### Elastic constant C44, shear modulus, volume per atom and elastic constant C11 for a set of crystals that contain iodine

All values in the table are calculated. They cover the elastic constant C44, shear modulus, volume per atom and elastic constant C11 of 14 crystals that contain iodine and come from PET-MAD-S 1.6 runs in UPET 0.3.1.

```
crystal                    C44 (GPa)  shear modulus (GPa)  volume per atom (Å³)  C11 (GPa)
Li4AgI5 (I4/mmm)                  16                 15.1                27.343       45.8
InI (CsCl type)                    7                  8.1                37.732       33.0
CsPbI3 (cubic perovskite)          4                  7.2                51.139       37.4
NaSnIBr2 (P4/mmm)                  3                  6.6                40.998       47.1
Na3ICl2 (P-3m1)                   17                 14.2                25.491       41.5
Cs2Rb2PI (R-3m)                    4                  3.1                54.262       13.4
CsTlI2 (P-3m1)                    10                  4.9                50.252       15.0
Rb5ICl4 (P4/mmm)                   4                  6.9                37.936       23.2
Hg2AsI (R3m)                       3                  7.6                34.287       54.2
CsSnI2Br (P4/mmm)                  6                  8.6                45.077       39.3
Au4IN (I-4m2)                     19                 19.0                19.970      107.7
KCaI3 (P4/mbm)                     7                  7.8                43.605       23.8
CsGeI2Cl (P4/mmm)                 11                 12.3                37.560       46.1
NaAgICl (P4/mmm)                   8                 12.4                26.609       57.4
```

The shear modulus generally runs against the volume per atom: where one is larger, the other is usually lower. Compare CsSnI2Br and Rb5ICl4: 45.077 Å³ against 37.936 Å³ for the volume per atom, but 8.6 GPa against 6.9 GPa for the shear modulus, so the shear modulus of CsSnI2Br is higher despite its larger volume per atom. Of these crystals, Au4IN has the highest shear modulus, at 19.0 GPa, whilst Cs2Rb2PI has the lowest shear modulus, at 3.1 GPa.